**Calculated distance to the site's neighbours, change in volume per atom, density of states near the Fermi level and maximum atomic spin moment of tin-doped crystals**

Listed below are the distance to the site's neighbours, change in volume per atom, density of states near the Fermi level and maximum atomic spin moment of 8 tin-doped crystals, as calculated with PBEsol in the unnamed code.

\begin{tabular}{lrrrrrr}
\hline
crystal & crystal structure & defect & mean distance to neighbours (Å) & change in volume (\%) & DOS within 0.4 eV of the Fermi level (states/eV per atom) & max. spin moment of an atom (μB) \\
\hline
MnO2 & rutile & Sn-doped, cell of 24 atoms & 2.0152 & 4.60 & 0.201 & 2.23 \\
VO2 & P4\_2/mnm & Sn-doped, cell of 24 atoms & 2.0490 & 3.39 & 0.478 & 1.01 \\
Fe2SiGe & P-6m2 & Sn-doped, cell of 36 atoms & 2.5062 & 2.14 & 0.784 & 1.32 \\
GaFeCo2 & Heusler & Sn-doped, cell of 32 atoms & 2.5169 & 1.92 & 0.545 & 2.80 \\
MnGaCo2 & Heusler & Sn-doped, cell of 32 atoms & 2.5172 & 1.89 & 0.669 & 2.74 \\
TiAlCo2 & Heusler & Sn-doped, cell of 32 atoms & 2.5729 & 1.78 & 0.569 & 0.73 \\
FeCo2Ge & Heusler & Sn-doped, cell of 32 atoms & 2.5417 & 1.72 & 1.107 & 2.82 \\
GaFe3 & Cu3Au type & Sn-doped, −0.75\% biaxial strain in the (001) plane, cell of 32 atoms & 2.6119 & 1.52 & 0.631 & 2.34 \\
\hline
\end{tabular}

The largest change in volume per atom in the table is found for Sn-doped MnO2 (4.60 %), and the smallest change in volume per atom for Sn-doped GaFe3 (1.52 %). Across the table, a larger change in volume per atom mostly coincides with a smaller distance to the site's neighbours. One deviation is seen for Sn-doped TiAlCo2 compared with Sn-doped FeCo2Ge: the change in volume per atom is larger for Sn-doped TiAlCo2 (1.78 %) than for Sn-doped FeCo2Ge (1.72 %), whereas the distance to the site's neighbours of Sn-doped TiAlCo2 (2.5729 Å) is larger than that of Sn-doped FeCo2Ge (2.5417 Å).